### Computed work function, net spin moment per atom and density of states near the Fermi level of films with (10-10) faces

All values in the following table come from PBE calculations in SIESTA 5.4.2 and give the work function, net spin moment per atom and density of states near the Fermi level of 9 films with (10-10) faces. The crystal structures used here had been relaxed beforehand with PBEsol.

```
crystal         crystal structure                     film  work function (eV)  net moment per atom (μB)  DOS within 0.2 eV of the Fermi level (states/eV per atom)
Zr3Ti(10-10)                    –  11 Å, Ti at the surface                 3.3                      0.34                                                        1.5
AlCo(10-10)                  R-3m                    3.9 Å                 4.0                      0.44                                                        1.0
CrPtTe4(10-10)              P-3m1                   13.7 Å                 5.0                      0.44                                                        0.5
FeSb(10-10)             NiAs type                   10.3 Å                 4.4                      0.83                                                        1.2
Co2Cu(10-10)                P-3m1                   10.7 Å                 4.2                      1.11                                                        0.9
CrFeTe2(10-10)              P-3m1                    3.5 Å                 4.2                      1.49                                                        0.6
FeNi(10-10)                  R-3m                    5.0 Å                 4.2                      1.80                                                        1.0
MnCrTe2(10-10)              P-3m1                    3.5 Å                 4.2                      1.97                                                        0.7
FeCo(10-10)                  R-3m                    5.0 Å                 4.1                      2.23                                                        1.2
```

Looking at the net spin moment per atom, the values span from 0.34 μB for Zr3Ti(10-10) to 2.23 μB for FeCo(10-10). The net spin moment per atom does not follow the density of states near the Fermi level in any recognisable pattern across this set.